# Crystals that contain hafnium compared by formation energy, density and mean nearest-neighbour distance

Values for formation energy, density and mean nearest-neighbour distance of 7 crystals that contain hafnium come from PBE+D3(BJ) calculations run in VASP.

| crystal | formation energy (eV/atom) | density (g/cm³) | mean nearest-neighbour distance (Å) |
|---|---|---|---|
| HfPtTe2Se2 (Pm) | -0.65 | 8.92 | 2.623 |
| Hf2TiSe6 (R-3) | -1.25 | 7.05 | 2.595 |
| ZrHfTiSe6 (P3m1) | -1.25 | 6.36 | 2.634 |
| HfSnSe2S2 (P-3m1) | -0.93 | 6.18 | 2.626 |
| HfMoS4 (C2/m) | -1.12 | 5.93 | 2.452 |
| HfTiS4 (P-3m1) | -1.53 | 4.94 | 2.477 |
| ZrHfBr3Cl3 (P-62m) | -1.71 | 4.51 | 2.578 |

The highest formation energy belongs to HfPtTe2Se2 (-0.65 eV/atom) and the lowest to ZrHfBr3Cl3 (-1.71 eV/atom). The density and the formation energy tend to move together: higher density, higher formation energy. Hf2TiSe6 and HfSnSe2S2 go against this: Hf2TiSe6 has the higher density (7.05 g/cm³ vs 6.18 g/cm³), yet its formation energy is lower (-1.25 eV/atom vs -0.93 eV/atom). Split the table: the 4 crystals that contain selenium average -1.02 eV/atom in formation energy, the others -1.45 eV/atom.